# Crystals of space group I4_1md: calculated volume per atom and formation energy

The table below lists the volume per atom and formation energy of 6 crystals of space group I4_1md, all calculated with mBEEF in VASP.

```
crystal,volume per atom (Å³),formation energy (eV/atom)
IrWO4,11.05,-1.36
Ga2TeS2,27.01,-0.65
RuWO4,10.92,-1.75
Ga2TeSe2,30.10,-0.55
TaP,15.34,-0.88
HfWO4,11.74,-2.72
```

On the whole, crystals with a higher formation energy also tend to have a larger volume per atom, although the trend is not without exceptions. IrWO4 and HfWO4 run against this tendency. Although the formation energy of IrWO4 is higher, -1.36 eV/atom as against -2.72 eV/atom, its volume per atom (11.05 Å³) is smaller than that of HfWO4 (11.74 Å³). Averaged over the 3 crystals that contain oxygen, the volume per atom is 11.24 Å³, whereas the remaining crystals average 24.15 Å³.